For 19 crystals that contain titanium, mean nearest-neighbour distance and formation energy were calculated with PBEsol using VASP. The results are given below.

```json
[
  {"crystal": "HfTi3CN", "structure": "Amm2", "mean nearest-neighbour distance (Å)": 2.1069, "formation energy (eV/atom)": -1.06},
  {"crystal": "Ti2NbC3", "structure": "P-3m1", "mean nearest-neighbour distance (Å)": 2.1683, "formation energy (eV/atom)": -0.85},
  {"crystal": "HfTiZnPd", "structure": "P4/mmm", "mean nearest-neighbour distance (Å)": 2.7447, "formation energy (eV/atom)": -0.38},
  {"crystal": "LiTiS2", "structure": "P-3m1", "mean nearest-neighbour distance (Å)": 2.4652, "formation energy (eV/atom)": -1.51},
  {"crystal": "BaCaTiSnO6", "structure": "I-4", "mean nearest-neighbour distance (Å)": 2.0970, "formation energy (eV/atom)": -2.77},
  {"crystal": "ZrHf2TiSe8", "structure": "P-42m", "mean nearest-neighbour distance (Å)": 2.5840, "formation energy (eV/atom)": -1.00},
  {"crystal": "Zr2Ti3MoN6", "structure": "Cm", "mean nearest-neighbour distance (Å)": 2.1132, "formation energy (eV/atom)": -1.67},
  {"crystal": "TiNbO4", "structure": "I-4m2", "mean nearest-neighbour distance (Å)": 1.9877, "formation energy (eV/atom)": -2.88},
  {"crystal": "Hf2TiB6", "structure": "R-3m", "mean nearest-neighbour distance (Å)": 1.9966, "formation energy (eV/atom)": -1.08},
  {"crystal": "TiTa2N3", "structure": "P-6m2", "mean nearest-neighbour distance (Å)": 2.1827, "formation energy (eV/atom)": -1.45},
  {"crystal": "HfTiO4", "structure": "P4/mmm", "mean nearest-neighbour distance (Å)": 2.1124, "formation energy (eV/atom)": -3.23},
  {"crystal": "TiNbNi4", "structure": "F-43m", "mean nearest-neighbour distance (Å)": 2.4874, "formation energy (eV/atom)": -0.28},
  {"crystal": "TiCo8Mo3", "structure": "P3m1", "mean nearest-neighbour distance (Å)": 2.4180, "formation energy (eV/atom)": -0.09},
  {"crystal": "Ti3V2MoN6", "structure": "Pmm2", "mean nearest-neighbour distance (Å)": 2.0636, "formation energy (eV/atom)": -1.43},
  {"crystal": "HfTi2TaO8", "structure": "Pmmm", "mean nearest-neighbour distance (Å)": 1.9956, "formation energy (eV/atom)": -3.13},
  {"crystal": "HfTiNbN3", "structure": "P-3m1", "mean nearest-neighbour distance (Å)": 2.1668, "formation energy (eV/atom)": -1.71},
  {"crystal": "LaTiSnO6", "structure": "I-4", "mean nearest-neighbour distance (Å)": 2.0047, "formation energy (eV/atom)": -2.46},
  {"crystal": "HfTi2RuO8", "structure": "C2/m", "mean nearest-neighbour distance (Å)": 1.9655, "formation energy (eV/atom)": -2.69},
  {"crystal": "ZrTiMo2Si4", "structure": "Pmm2", "mean nearest-neighbour distance (Å)": 2.5735, "formation energy (eV/atom)": -0.41}
]
```

Crystals with a larger mean nearest-neighbour distance mostly have a higher formation energy as well. Compare HfTiO4 (mean nearest-neighbour distance 2.1124 Å, formation energy −3.23 eV/atom) with Hf2TiB6 (mean nearest-neighbour distance 1.9966 Å, formation energy −1.08 eV/atom). Here the crystal with the larger mean nearest-neighbour distance has the lower formation energy. HfTi3CN and HfTiO4 have nearly the same mean nearest-neighbour distance (2.1069 Å and 2.1124 Å) but clearly different formation energies (−1.06 eV/atom and −3.23 eV/atom). Of all entries, HfTiZnPd has the largest mean nearest-neighbour distance, 2.7447 Å, and HfTi2RuO8 the smallest, 1.9655 Å.